### Calculated maximum shift of a host atom, outward shift of the neighbours and gap between filled and empty levels of point defects in crystals that contain nitrogen

This table gives calculated maximum shift of a host atom, outward shift of the neighbours and gap between filled and empty levels for 17 point defects in crystals that contain nitrogen. The calculations used r2SCAN and were run in the unnamed plane-wave code.

| crystal | crystal structure | defect | max. shift of a host atom (Å) | mean outward shift of neighbours (Å) | gap between filled and empty levels (eV) |
|---|---|---|---|---|---|
| ZrHf2N4 | Cmcm | Hf-on-Zr antisite, cell of 42 atoms | 0.02 | -0.015 | 0.26 |
| Si5GeN8 | Pm | N vacancy (site 3 of 8), cell of 27 atoms | 0.14 | -0.071 | 0.00 |
| AlGaIn5N7 | R3m | Al-on-In antisite (site 3 of 5), cell of 42 atoms | 0.25 | -0.211 | 0.42 |
| Al3Ga2InN6 | Pm | Al vacancy (site 2 of 3), cell of 23 atoms | 0.29 | 0.254 | 0.24 |
| Al2Ga4P5N | C2 | Ga vacancy (next to 4 P), cell of 35 atoms | 0.32 | -0.144 | 0.00 |
| Ga4PN3 | P-43m | N-on-P antisite, cell of 64 atoms | 0.24 | -0.239 | 0.30 |
| GaB2As2N | P3m1 | B vacancy (next to 1 N), cell of 53 atoms | 0.24 | 0.242 | 0.00 |
| InN | rock salt | N vacancy, cell of 31 atoms | 0.01 | 0.012 | 0.00 |
| ScAl3N4 | Pm-3m | N vacancy (next to 6 Al), cell of 31 atoms | 0.07 | 0.067 | 0.00 |
| Sc3InN4 | Pmm2 | N vacancy (site 3 of 4), cell of 31 atoms | 0.21 | -0.030 | 0.00 |
| Ta3Al3N8 | Pm | N vacancy (site 8 of 8), cell of 41 atoms | 0.30 | 0.031 | 0.16 |
| SiGeSnN4 | Pm | Si-on-Sn antisite (site 1 of 2), cell of 28 atoms | 0.42 | -0.265 | 2.32 |
| Sc4In3N7 | C2/m | Sc-on-In antisite (site 2 of 2), cell of 28 atoms | 0.07 | -0.047 | 1.59 |
| Al3Ga5N8 | P3m1 | Al-on-Ga antisite (site 5 of 5), cell of 48 atoms | 0.06 | -0.050 | 2.98 |
| AlGa2N3 | Imm2 | Al vacancy, cell of 29 atoms | 0.25 | 0.218 | 0.63 |
| AlGaIn2N4 | Pm | Al vacancy, cell of 31 atoms | 0.39 | 0.311 | 0.36 |
| YScInN3 | P3m1 | Y-on-In antisite, cell of 24 atoms | 0.04 | 0.022 | 1.35 |

By outward shift of the neighbours, the Al vacancy in AlGaIn2N4 comes out on top with 0.311 Å and the Si-on-Sn antisite in SiGeSnN4 at the bottom with -0.265 Å. In this set, the gap between filled and empty levels and the outward shift of the neighbours seem to vary independently of each other.